Crystals of space group R-3m that contain platinum: Young's modulus, transverse speed of sound and elastic constant C12

Below are Young's modulus, transverse speed of sound and elastic constant C12 for 11 crystals of space group R-3m that contain platinum. These are calculated values, obtained with MACE-MPA-0 in MACE 0.3.16.

```
crystal    Young's modulus (GPa)  transverse speed of sound (km/s)  C12 (GPa)
Ti2Co3Pt3                    318                              3.09      164.4
Ta2Al3Pt                     259                              2.96      152.2
Co2PtRh                      289                              2.95      166.5
Ti2FePt3                     235                              2.64      135.8
Zr2FePt3                     225                              2.54      141.0
CoPtSi4                      119                              2.49      121.8
Ni3PtSi8                      99                              2.48      122.2
Hf2FePt3                     231                              2.30      153.1
ZnPtO2                       136                              2.24       89.8
NiAgPt2                      168                              2.01      158.1
PdPt3                        155                              1.74      190.4
```

Where the Young's modulus is higher, the transverse speed of sound is mostly higher too. An exception: NiAgPt2 has a higher Young's modulus than CoPtSi4 (168 GPa against 119 GPa), yet its transverse speed of sound of 2.01 km/s is lower than the 2.49 km/s of CoPtSi4. The highest Young's modulus is found for Ti2Co3Pt3, with 318 GPa. The lowest is found for Ni3PtSi8, with 99 GPa. Down the group, with only one element changed, the Young's modulus changes direction along the way: Ti2FePt3 235 GPa, Zr2FePt3 225 GPa, Hf2FePt3 231 GPa.